Calculated effective electron mass and effective hole mass of crystals that contain phosphorus

For 9 crystals that contain phosphorus, the effective electron mass and effective hole mass were calculated with HSE06, using the unnamed code, and the results are collected in the following table.

```
crystal            electron mass (mₑ)  hole mass (mₑ)
Zn2Sn2SbP3 (C2)                 0.091            0.16
Ba3ZnP2O (P4/mmm)               0.470            0.38
GaAlP2 (P3m1)                   0.318            0.34
AlInAsP (P3m1)                  0.136            0.24
AlIn2AsP2 (Cm)                  0.107            0.23
Ga6SbAsP4 (C222)                0.139            0.19
Zn2Sn2Sb3P (C2)                 0.044            0.09
GaIn2AsP2 (Cm)                  0.076            0.17
ZnSnSbP (Cc)                    0.062            0.13
```

The effective electron mass and the effective hole mass rise together in most cases, though not in every pair of crystals. Zn2Sn2SbP3 departs from this tendency. Its effective electron mass is larger than that of GaIn2AsP2 (0.091 mₑ against 0.076 mₑ), yet its effective hole mass is smaller (0.16 mₑ against 0.17 mₑ). Of the crystals in the table, 3 contain tin. Their mean effective electron mass is 0.066 mₑ, while that of the remaining crystals is 0.208 mₑ. The effective electron mass ranges from 0.044 mₑ for Zn2Sn2Sb3P to 0.470 mₑ for Ba3ZnP2O.